Values of density of states near the Fermi level and defect formation energy for a set of point defects in crystals that contain nitrogen

Here are 16 point defects in crystals that contain nitrogen with their density of states near the Fermi level and defect formation energy, calculated with PBEsol using Quantum ESPRESSO.

| crystal | crystal structure | defect | DOS within 0.4 eV of the Fermi level (states/eV per atom) | defect formation energy (eV) |
|---|---|---|---|---|
| ZrTi2N3 | P-3m1 | N interstitial, cell of 25 atoms | 0.348 | 4.23 |
| Ti5CN4 | C2/m | Ti vacancy (next to 1 C and 5 N), cell of 29 atoms | 0.294 | 4.43 |
| HfTiN2 | P2/m | Hf vacancy (site 2 of 2), cell of 23 atoms | 0.338 | 3.11 |
| Ga2PN | R3m | Li interstitial, cell of 29 atoms | 0.090 | 0.25 |
| AlGa3PN3 | P3m1 | N vacancy (site 3 of 3), cell of 31 atoms | 0.119 | 2.91 |
| Ta2Nb3WC3N3 | P31m | N interstitial, cell of 37 atoms | 0.314 | 3.02 |
| ZrNbN2 | P-6m2 | N interstitial, cell of 37 atoms | 0.347 | 3.34 |
| WMoN2 | P3m1 | W vacancy (site 1 of 2), cell of 31 atoms | 0.355 | 0.49 |
| ZrHfN2 | P4/mmm | Hf vacancy, −0.8% biaxial strain in the (001) plane, cell of 31 atoms | 0.291 | 2.87 |
| Ti2NbMoN4 | P-3m1 | Mo vacancy, cell of 31 atoms | 0.613 | 3.06 |
| ZrTiN2 | R-3m | Ti-on-Zr antisite, cell of 32 atoms | 0.377 | 0.12 |
| TaNb2CN2 | P-6m2 | Nb-on-Ta antisite, +1.5% biaxial strain in the (0001) plane, cell of 24 atoms | 0.401 | −0.02 |
| ZrHf2CN2 | Imm2 | Hf vacancy (site 1 of 2), cell of 29 atoms | 0.212 | 4.65 |
| ZrN | NiAs type | H interstitial, cell of 37 atoms | 0.248 | 0.51 |
| ZrHf2TiN4 | P2/m | Hf-on-Zr antisite, cell of 32 atoms | 0.375 | −0.04 |
| ZrTi5N6 | P-3m1 | N vacancy (site 2 of 3), cell of 47 atoms | 0.393 | 2.92 |

The Mo vacancy in Ti2NbMoN4 has the highest density of states near the Fermi level in the table, at 0.613 states/eV per atom, and the Li interstitial in Ga2PN the lowest, at 0.090 states/eV per atom. I can't see any clear relation between the density of states near the Fermi level and the defect formation energy in this table. All defects here are neutral. Their energies refer to atoms exchanged with the pure elements.